Using r2SCAN+rVV10 in VASP 6.6.1, we calculated the band gap and mean nearest-neighbour distance of 12 sheets that contain indium, and the results are collected in the table below.

```
crystal	form	band gap (eV)	mean nearest-neighbour distance (Å)
In2GeTe4	single layer	0.000	2.902
InSe	single layer	2.051	2.644
InSbTeSe2	single layer	0.786	2.814
Al3In3Te2Se4	single layer	1.921	2.529
AlGa2In3Te2Se4	single layer	1.787	2.541
GaInSe3	2 layers	0.000	2.491
InTe	2 layers	1.336	2.815
In2SeS	single layer	2.163	2.583
In2O	single layer	0.000	2.412
Ga3In3Te2Se4	single layer	1.832	2.542
GaInS2	2 layers	2.033	2.429
InGeSbTe4	single layer	0.521	2.944
```

Plotting the mean nearest-neighbour distance against the band gap for these crystals would give a scatter with no clear trend.